Listed below are the band gaps of 9 crystals of space group R3m that contain arsenic, as calculated with PBE using GPAW with local orbitals. The structures used here were obtained from a previous relaxation with PBEsol. Mean atomic masses were obtained from the chemical formulas rather than from the calculations.

| crystal | mean atomic mass (u) | band gap (eV) |
|---|---|---|
| Cd2AsI | 107 | 0.0 |
| CdSnAs2 | 95 | 0.0 |
| GaInAs2 | 84 | 0.0 |
| Li4GaAu2As | 71 | 0.0 |
| Al3Ga4InAs8 | 67 | 0.6 |
| GaAlAs2 | 62 | 0.9 |
| Ga2AsP | 61 | 1.1 |
| AlGa3AsP3 | 50 | 1.3 |
| Al2AsP | 40 | 1.4 |

Where the mean atomic mass is higher, the band gap is mostly smaller. Averaged over the 3 crystals that contain phosphorus, the band gap is 1.3 eV. For the other crystals, the average is 0.2 eV. Band gaps calculated with PBE are usually smaller than measured ones.